Below you find the density of states near the Fermi level, work function and mean nearest-neighbour distance for 14 films with (11-20) faces that contain germanium. The numbers are calculated values. We used PBEsol in Quantum ESPRESSO 7.5.

```
crystal	crystal structure	film	DOS within 0.2 eV of the Fermi level (states/eV per atom)	work function (eV)	mean nearest-neighbour distance (Å)
Si2GeC(11-20)	P3m1	3.4 Å	0.11	4.542	1.920
Si5GeC2(11-20)	R3m	8.2 Å	0.16	4.643	2.071
Si3Ge5C2(11-20)	R3m	7.2 Å	0.30	4.711	2.117
Sc2CuGeN4(11-20)	P-6m2	5.1 Å	0.31	4.124	1.917
SiGe2Pb(11-20)	P3m1	6.2 Å	0.32	4.524	2.506
SnGeSiC(11-20)	P3m1	5.6 Å	0.32	4.966	2.045
Si5Ge4C(11-20)	R3m	5.6 Å	0.32	4.703	2.260
CoNiSi2Ge2(11-20)	R-3m	3.9 Å	0.46	4.575	2.278
VGe2Sb(11-20)	R3m	5.4 Å	0.50	4.296	2.507
GeSnPbC(11-20)	P3m1	6.1 Å	0.52	4.036	2.191
Ni3Ge2(11-20)	P-6m2	7.7 Å	0.60	4.907	2.338
NiGe(11-20)	R-3m	5.6 Å	0.61	4.582	2.362
TiTaSiGe(11-20)	–	7 Å, Ge at the surface	0.81	4.598	2.497
MnCoGe(11-20)	P6_3/mmc	8.0 Å	0.88	4.773	2.386
```

In most cases a higher density of states near the Fermi level goes with a larger mean nearest-neighbour distance. Take GeSnPbC(11-20) and SiGe2Pb(11-20). The density of states near the Fermi level of GeSnPbC(11-20) is higher, 0.52 states/eV per atom against 0.32 states/eV per atom. But its mean nearest-neighbour distance is smaller, 2.191 Å against 2.506 Å. The same happens with NiGe(11-20) and VGe2Sb(11-20). NiGe(11-20) has a higher density of states near the Fermi level than VGe2Sb(11-20) (0.61 states/eV per atom vs. 0.50 states/eV per atom). But the mean nearest-neighbour distance of NiGe(11-20) is smaller: 2.362 Å vs. 2.507 Å. The highest density of states near the Fermi level belongs to MnCoGe(11-20) (0.88 states/eV per atom). The lowest density of states near the Fermi level belongs to Si2GeC(11-20) (0.11 states/eV per atom). The mean density of states near the Fermi level is 0.29 states/eV per atom for the 6 crystals that contain carbon. It is 0.56 states/eV per atom for all the others.